The table lists the ionisation energy, surface energy and electron affinity of 7 films with (001) faces that contain oxygen, calculated with PBEsol in VASP 6.6.1.

| crystal | crystal structure | film | ionisation energy (eV) | surface energy (J/m²) | electron affinity (eV) |
|---|---|---|---|---|---|
| Cs2O(001) | Pnnm | 6.3 Å | 1.7 | 0.28 | 1.483 |
| MnO2(001) | Pnma | 9.3 Å | 6.4 | 0.72 | 6.161 |
| La2O3(001) | P-3m1 | 6.0 Å | 5.6 | 0.78 | 1.706 |
| SrZnO2(001) | Pnma | 5.6 Å | 5.5 | 0.91 | 3.214 |
| ZnWO4(001) | P2/c | 9.8 Å | 7.8 | 1.08 | 4.952 |
| Ta2ZnO6(001) | C2 | 17.5 Å | 6.1 | 1.33 | 2.171 |
| LuGaO3(001) | C2/m | 6.0 Å | 6.4 | 1.51 | 4.452 |

The electron affinity and the ionisation energy mostly rise together: crystals with a larger electron affinity usually show a higher ionisation energy. MnO2(001) and ZnWO4(001) depart from this pattern. The electron affinity is larger for MnO2(001) (6.161 eV) than for ZnWO4(001) (4.952 eV), yet the ionisation energy of MnO2(001), at 6.4 eV, is lower than the 7.8 eV found for ZnWO4(001).